This table covers 11 germanium-doped crystals. The change in volume per atom and distance to the site's neighbours shown for each were calculated with r2SCAN, with the unnamed code as the code.

```json
[
  {"crystal": "In2O3", "crystal structure": "R3m", "defect": "Ge-doped, cell of 35 atoms", "change in volume (%)": -1.775, "mean distance to neighbours (Å)": 1.860},
  {"crystal": "KCdSb", "crystal structure": "P4/nmm", "defect": "Ge-doped, cell of 24 atoms", "change in volume (%)": -1.682, "mean distance to neighbours (Å)": 2.808},
  {"crystal": "Ta2O5", "crystal structure": "Cmmm", "defect": "Ge-doped, +0.8% biaxial strain in the (001) plane, cell of 42 atoms", "change in volume (%)": -0.685, "mean distance to neighbours (Å)": 1.937},
  {"crystal": "Ca2In8Ag", "crystal structure": "P4/mmm", "defect": "Ge-doped, cell of 44 atoms", "change in volume (%)": -0.537, "mean distance to neighbours (Å)": 3.279},
  {"crystal": "AlP", "crystal structure": "NiAs type", "defect": "Ge-doped, cell of 72 atoms", "change in volume (%)": 0.331, "mean distance to neighbours (Å)": 2.547},
  {"crystal": "AlGa", "crystal structure": "Pm", "defect": "Ge-doped, cell of 32 atoms", "change in volume (%)": 0.540, "mean distance to neighbours (Å)": 2.900},
  {"crystal": "ZnCu2SiSe4", "crystal structure": "Pmn2_1", "defect": "Ge-doped, cell of 32 atoms", "change in volume (%)": 0.778, "mean distance to neighbours (Å)": 2.396},
  {"crystal": "GaCuTe2", "crystal structure": "I-42d", "defect": "Ge-doped, cell of 32 atoms", "change in volume (%)": 0.887, "mean distance to neighbours (Å)": 2.758},
  {"crystal": "GaAlN2", "crystal structure": "Cm", "defect": "Ge-doped, cell of 36 atoms", "change in volume (%)": 1.093, "mean distance to neighbours (Å)": 1.905},
  {"crystal": "Ga2S3", "crystal structure": "Cc", "defect": "Ge-doped, cell of 30 atoms", "change in volume (%)": 1.284, "mean distance to neighbours (Å)": 2.398},
  {"crystal": "CaO", "crystal structure": "rock salt", "defect": "Ge-doped, cell of 54 atoms", "change in volume (%)": 3.514, "mean distance to neighbours (Å)": 2.653}
]
```

The largest distance to the site's neighbours in the table belongs to Ge-doped Ca2In8Ag (3.279 Å), and the smallest to Ge-doped In2O3 (1.860 Å). For this set of crystals, knowing the change in volume per atom tells us little about the distance to the site's neighbours. If we take only the 3 crystals that contain oxygen, the mean distance to the site's neighbours is 2.150 Å. For the rest it is 2.624 Å.